# Table of elastic constant C11, elastic constant C12 and mean nearest-neighbour distance for crystals of two elements

In this round I calculated elastic constant C11, elastic constant C12 and mean nearest-neighbour distance for 12 crystals of two elements using LAMMPS with rigid-ion Morse, and I list the values here.

| crystal | C11 (GPa) | C12 (GPa) | mean nearest-neighbour distance (Å) |
|---|---|---|---|
| SiO2 (P4_12_12) | 61 | 9 | 1.590 |
| SiO2 (P3_121) | 87 | 9 | 1.593 |
| BaO (NiAs type) | 78 | 44 | 2.760 |
| GeO2 (Fd-3m) | 140 | 105 | 1.717 |
| SiO2 (Fd-3m) | 169 | 112 | 1.606 |
| MgO (P6_3mc) | 166 | 116 | 1.988 |
| ZnO (P4_2/mnm) | 142 | 121 | 1.946 |
| SiO2 (P4_2/mnm) | 458 | 127 | 1.812 |
| SiO2 (rutile) | 458 | 127 | 1.812 |
| TiO2 (Pa-3) | 388 | 164 | 2.009 |
| GeO2 (rutile) | 435 | 184 | 1.896 |
| ZrO2 (P4_2/mnm) | 336 | 248 | 2.091 |

For the 5 entries that contain silicon, I get a mean elastic constant C12 of 77 GPa. The other crystals give a mean of 140 GPa. I see a general tendency for a higher elastic constant C12 to go with a higher elastic constant C11. The trend does not hold for ZrO2 and SiO2 (P4_2/mnm). Although the elastic constant C12 of ZrO2 is higher (248 GPa compared with 127 GPa), its elastic constant C11 of 336 GPa is lower than the 458 GPa of SiO2 (P4_2/mnm). I see a further case with ZnO and SiO2 (Fd-3m): ZnO has the higher elastic constant C12 (121 GPa, compared with 112 GPa for SiO2 (Fd-3m)), but its elastic constant C11 is lower, at 142 GPa against 169 GPa.